## Computed density of states near the Fermi level and work function across films that contain molybdenum

Using GPAW 26.7.0 with local orbitals and PBEsol, we calculated the density of states near the Fermi level and work function of 6 films that contain molybdenum, and the table that follows lists them for each crystal. The crystal structures used here had been relaxed beforehand with r2SCAN.

| crystal | crystal structure | film | DOS within 0.2 eV of the Fermi level (states/eV per atom) | work function (eV) |
|---|---|---|---|---|
| MoSiGe(010) | Fdd2 | 4.4 Å | 0.80 | 4.47 |
| Nb2MoSi6(001) | C222 | 13.1 Å | 0.57 | 3.99 |
| WMoSi3Ge(010) | Amm2 | 9.1 Å | 0.50 | 4.40 |
| W2MoSi4Ge2(010) | C2/m | 9.1 Å | 0.49 | 4.49 |
| LiMoC2(11-20) | R-3m | 9.2 Å | 0.38 | 4.62 |
| MoAsP(010) | Cmc2_1 | 17.2 Å | 0.30 | 4.77 |

As for the work function, the two ends of the range are marked by MoAsP(010) with 4.77 eV and by Nb2MoSi6(001) with 3.99 eV. Crystals with a higher density of states near the Fermi level tend to have a smaller work function. You can see an exception in MoSiGe(010) and Nb2MoSi6(001): MoSiGe(010) has the higher density of states near the Fermi level of the two, 0.80 states/eV per atom compared with 0.57 states/eV per atom, and still its work function (4.47 eV) is larger than that of Nb2MoSi6(001) (3.99 eV).